### A computational survey of density of states near the Fermi level and work function in films that contain tungsten

Here I report calculated density of states near the Fermi level and work function for 11 films that contain tungsten. All values come from PW91 calculations carried out in VASP 6.6.1. Before these calculations, I relaxed the crystal structures with a different method, PBE.

| crystal | crystal structure | film | DOS within 0.2 eV of the Fermi level (states/eV per atom) | work function (eV) |
|---|---|---|---|---|
| RuWO4(100) | Cmmm | 6.8 Å | 0.7 | 5.749 |
| WP2(010) | Cmc2_1 | 5.6 Å | 0.8 | 5.056 |
| WMo2N3(101) | – | 8 Å, W at the surface | 0.6 | 5.043 |
| W3P2C(100) | – | 9 Å, C at the surface | 0.6 | 5.037 |
| WP(100) | – | 9 Å, P at the surface | 0.6 | 4.989 |
| W3SbP2(100) | – | 9 Å, Sb at the surface | 0.6 | 4.783 |
| W3P2N(100) | – | 9 Å, N at the surface | 0.6 | 4.767 |
| WMo(010) | Cmmm | 18.0 Å | 0.7 | 4.636 |
| GaW4S8(001) | F-43m | 4.9 Å | 0.4 | 4.419 |
| WMoSi3Ge(010) | Amm2 | 4.6 Å | 0.7 | 4.404 |
| WMoC(11-20) | R3m | 7.5 Å | 0.7 | 4.190 |

I find the largest work function for RuWO4(100) and the smallest for WMoC(11-20), at 5.749 eV and 4.190 eV respectively. No consistent trend links the density of states near the Fermi level to the work function among these crystals. Among the crystals, 4 contain molybdenum. Their mean work function is 4.568 eV, compared with 4.971 eV for the others.